Calculated shear modulus and transverse speed of sound of crystals of space group Amm2

In UPET 0.3.1, with PET-OMat-S, the shear modulus and transverse speed of sound were calculated for 12 crystals of space group Amm2, and the table reports the results.

```json
[
  {"crystal": "FeCoB", "shear modulus (GPa)": 116.1, "transverse speed of sound (km/s)": 3.85},
  {"crystal": "YPdC2", "shear modulus (GPa)": 58.8, "transverse speed of sound (km/s)": 2.98},
  {"crystal": "TaNb2WP4", "shear modulus (GPa)": 128.4, "transverse speed of sound (km/s)": 3.79},
  {"crystal": "Zn2CdNiO4", "shear modulus (GPa)": 20.1, "transverse speed of sound (km/s)": 1.92},
  {"crystal": "ZrFe2WO8", "shear modulus (GPa)": 31.2, "transverse speed of sound (km/s)": 2.47},
  {"crystal": "Y3Sc3FeP2", "shear modulus (GPa)": 34.2, "transverse speed of sound (km/s)": 2.74},
  {"crystal": "Co9Rh", "shear modulus (GPa)": 88.9, "transverse speed of sound (km/s)": 3.08},
  {"crystal": "GaIn3N4", "shear modulus (GPa)": 63.6, "transverse speed of sound (km/s)": 3.12},
  {"crystal": "Sr4In2PN", "shear modulus (GPa)": 14.1, "transverse speed of sound (km/s)": 1.82},
  {"crystal": "Mn2FeCo3P3", "shear modulus (GPa)": 86.7, "transverse speed of sound (km/s)": 3.47},
  {"crystal": "Cd3CoS4", "shear modulus (GPa)": 21.2, "transverse speed of sound (km/s)": 2.16},
  {"crystal": "AlIn3BiAs3", "shear modulus (GPa)": 21.6, "transverse speed of sound (km/s)": 1.98}
]
```

Taken over the whole table, a higher shear modulus is mostly found together with a higher transverse speed of sound. Compare FeCoB and TaNb2WP4. Although the transverse speed of sound of FeCoB is higher (3.85 km/s against 3.79 km/s), its shear modulus (116.1 GPa) is lower than the 128.4 GPa of TaNb2WP4. Averaged over the 3 crystals that contain indium, the transverse speed of sound comes to 2.31 km/s. For the others the mean is 2.94 km/s. At 3.85 km/s, the transverse speed of sound of FeCoB is the highest in the set. That of Sr4In2PN, 1.82 km/s, is the lowest.